The band gaps shown for these 10 crystals of space group Pmm2 that contain oxygen come from LDA calculations run in VASP 6.6.1. Relaxation of the crystal structures was done first, with PBE. Unlike the other columns, the mean atomic mass follows directly from the formula.

| crystal | band gap (eV) | mean atomic mass (u) |
|---|---|---|
| TiHClO | 0.00 | 25 |
| GeHClO | 1.51 | 31 |
| Ca2TiSnO6 | 2.53 | 34 |
| Sr2TiSnO6 | 2.27 | 44 |
| ZrTiSn2O6 | 1.50 | 47 |
| SrZr2SnO6 | 2.91 | 48 |
| Ba2TiSnO6 | 1.68 | 54 |
| WSnO5 | 0.74 | 55 |
| NbAlPb2O6 | 1.78 | 63 |
| TiSnPb2O6 | 1.80 | 68 |

The mean atomic mass does not follow the band gap in any clear way here. A mean band gap of 1.92 eV holds for the 7 crystals that contain tin, and one of 1.10 eV for the others.

The series Ca2TiSnO6 2.53 eV, Sr2TiSnO6 2.27 eV, Ba2TiSnO6 1.68 eV changes a single element down its group, and the band gap decreases throughout. Of the crystals listed, SrZr2SnO6 has the largest band gap, at 2.91 eV, and TiHClO the smallest, at 0.00 eV.